Results for crystals of four elements: volume per atom, formation energy and minimum optical phonon frequency

Below are 15 crystals of four elements with their volume per atom, formation energy and minimum optical phonon frequency, each calculated with SevenNet-l3i5 using SevenNet.

```
crystal      structure  volume per atom (Å³)  formation energy (eV/atom)  min. optical phonon at Γ (cm⁻¹)
Hf2CoNi3Si4       C222                 13.59                       -0.77                               49
Zr2HfSiO8         Pmm2                 10.95                       -2.89                             -220
Ti3Al2Mo3C4      P-3m1                 12.77                       -0.50                               48
MgZrRuSn         F-43m                 19.25                       -0.18                              -74
Al2SnPbO6          R32                 10.97                       -1.98                             -204
ZrHfTi2Si8          Pm                 15.50                       -0.58                              103
YAlInN3           P2_1                 14.59                       -0.95                              108
LiLaSn2O6        I-42m                 13.07                       -2.06                             -203
HfNiRuSi2         Cccm                 14.71                       -0.76                               45
ZrTi2TaN4         C2/m                 10.52                       -1.55                               73
Y2ScAl2N5          R3m                 14.44                       -1.30                               40
SrHf2CdO6        Fm-3m                 14.01                       -2.83                             -216
SiSnCO6             P2                 13.56                       -1.60                             -156
NaNbAl2O6         P4mm                 12.99                       -2.30                              -92
LuYNi4Si4         C2/m                 14.76                       -0.86                               96
```

In most pairs of crystals, the one with the higher minimum optical phonon frequency also has the higher formation energy. One exception involves YAlInN3 and MgZrRuSn. The minimum optical phonon frequency of YAlInN3 (108 cm⁻¹) exceeds that of MgZrRuSn (-74 cm⁻¹), while its formation energy (-0.95 eV/atom) is lower than that of MgZrRuSn (-0.18 eV/atom). YAlInN3 shows the highest minimum optical phonon frequency in the table, at 108 cm⁻¹, while Zr2HfSiO8 shows the lowest minimum optical phonon frequency, at -220 cm⁻¹. A negative value in the phonon table marks an imaginary frequency, and an imaginary frequency shows that the structure is not stable in this form.